### Calculated elastic constant C12, shear modulus and longitudinal speed of sound of crystals that contain rubidium

I used VASP with PBEsol to calculate the elastic constant C12, shear modulus and longitudinal speed of sound for 11 crystals that contain rubidium. The table gives the values I obtained.

```json
[
  {"crystal": "Rb3As", "structure": "P6_3/mmc", "C12 (GPa)": 12.2, "shear modulus (GPa)": 5, "longitudinal speed of sound (km/s)": 2.38},
  {"crystal": "Rb2O", "structure": "antifluorite", "C12 (GPa)": 9.3, "shear modulus (GPa)": 10, "longitudinal speed of sound (km/s)": 3.13},
  {"crystal": "RbIO3", "structure": "R3m", "C12 (GPa)": 17.7, "shear modulus (GPa)": 18, "longitudinal speed of sound (km/s)": 3.27},
  {"crystal": "RbKS", "structure": "P4/nmm", "C12 (GPa)": 5.0, "shear modulus (GPa)": 8, "longitudinal speed of sound (km/s)": 3.28},
  {"crystal": "RbGe2AsBr2", "structure": "P-6m2", "C12 (GPa)": 26.3, "shear modulus (GPa)": 16, "longitudinal speed of sound (km/s)": 3.50},
  {"crystal": "RbLaSe2", "structure": "R-3m", "C12 (GPa)": 20.5, "shear modulus (GPa)": 20, "longitudinal speed of sound (km/s)": 3.57},
  {"crystal": "Rb2Mg2SbP", "structure": "P4mm", "C12 (GPa)": 7.8, "shear modulus (GPa)": 16, "longitudinal speed of sound (km/s)": 3.64},
  {"crystal": "Rb2KAlF6", "structure": "Fm-3m", "C12 (GPa)": 19.0, "shear modulus (GPa)": 20, "longitudinal speed of sound (km/s)": 4.38},
  {"crystal": "RbScHf2O6", "structure": "P4/mmm", "C12 (GPa)": 85.7, "shear modulus (GPa)": 81, "longitudinal speed of sound (km/s)": 6.26},
  {"crystal": "Rb2NbBiO6", "structure": "Fm-3m", "C12 (GPa)": 55.5, "shear modulus (GPa)": 101, "longitudinal speed of sound (km/s)": 6.39},
  {"crystal": "RbAsO3", "structure": "cubic perovskite", "C12 (GPa)": 56.0, "shear modulus (GPa)": 115, "longitudinal speed of sound (km/s)": 6.78}
]
```

There is a rough trend in the table. The crystals with a higher longitudinal speed of sound usually also have a higher shear modulus. An example that breaks the pattern is RbGe2AsBr2 compared with RbIO3. Its longitudinal speed of sound (3.50 km/s) is higher than that of RbIO3 (3.27 km/s), and still its shear modulus (16 GPa) is lower than the 18 GPa of RbIO3. The 5 crystals that contain oxygen have a mean longitudinal speed of sound of 5.17 km/s, while the others have a mean of 3.46 km/s.